**Computed maximum atomic spin moment and gap between filled and empty levels for point defects in crystals that contain sulfur**

Below are 14 point defects in crystals that contain sulfur with their maximum atomic spin moment and gap between filled and empty levels, each calculated with LDA using SIESTA 5.4.2. The crystal structures were relaxed beforehand with r2SCAN.

```
crystal	crystal structure	defect	max. spin moment of an atom (μB)	gap between filled and empty levels (eV)
Mg8Se5S3	R3m	11.1% As	0.6	0.23
Cu2SiS3	Cc	V-doped, cell of 36 atoms	1.1	0.00
Mg2InAgS4	I-42m	5% Bi	0.5	0.14
CdCu2SnS4	I-42m	Cd vacancy, cell of 31 atoms	0.0	0.00
MgZnCd2S4	P3m1	Mn-doped, cell of 32 atoms	4.5	1.30
LiHS	Pmc2_1	Br-doped, cell of 24 atoms	0.7	1.19
ZnS	wurtzite	Rh-doped, cell of 36 atoms	1.8	0.40
NaCrS2	R-3m	S vacancy, cell of 27 atoms	3.1	0.07
Na4SeSO8	F222	F-doped, cell of 28 atoms	0.2	0.47
SnS2	–	Sb-doped, sheet, cell of 36 atoms	0.4	0.00
Na2SO4	Fddd	Cl-doped, cell of 28 atoms	0.4	0.69
MnS	I-4m2	Bi-doped, cell of 32 atoms	4.1	0.00
Mg2SeS	R3m	H interstitial, cell of 33 atoms	0.4	0.44
BaC2S2N2	C2/c	C vacancy, cell of 27 atoms	0.9	0.89
```

The gap between filled and empty levels and the maximum atomic spin moment do not show any clear connection across these crystals. The maximum atomic spin moment spans from 0.0 μB for the Cd vacancy in CdCu2SnS4 to 4.5 μB for Mn-doped MgZnCd2S4.